## Volume per atom, density and bulk modulus of crystals that contain selenium

Below you'll find volume per atom, density and bulk modulus of 9 crystals that contain selenium, as calculated with PBEsol in GPAW.

\begin{tabular}{lrrr}
\hline
crystal & volume per atom (Å³) & density (g/cm³) & bulk modulus (GPa) \\
\hline
ScSe (rock salt) & 19.592 & 5.3 & 92 \\
GaSe (rock salt) & 20.029 & 6.2 & 71 \\
Mg3ZnSe4 (Pm-3m) & 19.771 & 4.8 & 69 \\
Pb2SeS (R-3m) & 26.915 & 8.1 & 57 \\
ZnCdHgSe3 (P3m1) & 26.390 & 6.5 & 55 \\
Ge2SnSe3 (P3m1) & 23.158 & 6.0 & 50 \\
NaAl2AgSe4 (I-4) & 25.137 & 4.1 & 47 \\
ZnCd2Te2Se (P3m1) & 29.823 & 5.8 & 46 \\
Mg3CdTe3Se (Pmm2) & 31.684 & 4.2 & 40 \\
\hline
\end{tabular}

Crystals with a larger volume per atom mostly have a lower bulk modulus, though not in every case. Not every crystal follows the trend. For Pb2SeS the volume per atom is 26.915 Å³, larger than the 23.158 Å³ of Ge2SnSe3, and still its bulk modulus (57 GPa) is higher than that of Ge2SnSe3 (50 GPa). Between ScSe and Mg3ZnSe4 there is little difference in volume per atom (19.592 Å³ vs. 19.771 Å³), but a clear one in bulk modulus (92 GPa vs. 69 GPa).